For 9 crystals of three elements, the table gives the effective electron mass and mean nearest-neighbour distance as calculated with r2SCAN in VASP 6.6.1.

```
crystal   structure  electron mass (mₑ)  mean nearest-neighbour distance (Å)
NbCuO3          R-3                 2.5                                 1.95
NaCoO2         R-3m                 1.2                                 2.03
Cs3CuGe4       Pmmn                 0.6                                 2.92
Au3PS3          R3c                 0.4                                 2.23
K4I3Cl        Pm-3m                 0.4                                 3.47
Al2BP3         P3m1                 0.4                                 2.18
Y2Ge2O7       Fd-3m                 0.3                                 1.98
In2SeS       Pmn2_1                 0.3                                 2.57
Rb2PtC2       P-3m1                 0.3                                 2.17
```

The values of effective electron mass and mean nearest-neighbour distance in the table appear unrelated. Of the crystals listed, K4I3Cl has the largest mean nearest-neighbour distance, at 3.47 Å, and NbCuO3 the smallest mean nearest-neighbour distance, at 1.95 Å.